In this table you will find 6 crystals of space group P-6m2 that contain selenium. I computed their lattice parameter a, density and formation energy with PBE+D4, running CP2K 2026.2. The mean atomic mass in the table is not a result of the calculations. It follows directly from the formula.

| crystal | a (Å) | density (g/cm³) | mean atomic mass (u) | formation energy (eV/atom) |
|---|---|---|---|---|
| La2Se2S | 4.6040 | 4.513 | 94 | -1.7928 |
| Ga2TeSe | 3.9381 | 5.268 | 87 | -0.4559 |
| GaInSe2 | 3.9072 | 5.304 | 86 | -0.5054 |
| In2SeS | 3.9627 | 5.105 | 85 | -0.5627 |
| Ga2SeS | 3.6757 | 4.560 | 63 | -0.6663 |
| Al2SeS | 3.6370 | 3.006 | 41 | -0.8146 |

If we sort the table by lattice parameter a, Al2SeS comes at one end with 3.6370 Å and La2Se2S at the other with 4.6040 Å. On the whole, crystals with a higher mean atomic mass also have a larger lattice parameter a, though the rule is not strict. Not every pair fits. For Ga2TeSe and In2SeS the mean atomic mass is 87 u and 85 u, the lattice parameter a 3.9381 Å and 3.9627 Å, so Ga2TeSe has the smaller lattice parameter a in spite of its higher mean atomic mass. I find a rise in lattice parameter a at each step of Al2SeS 3.6370 Å, Ga2SeS 3.6757 Å, In2SeS 3.9627 Å, where one element is replaced by the one below it in the group.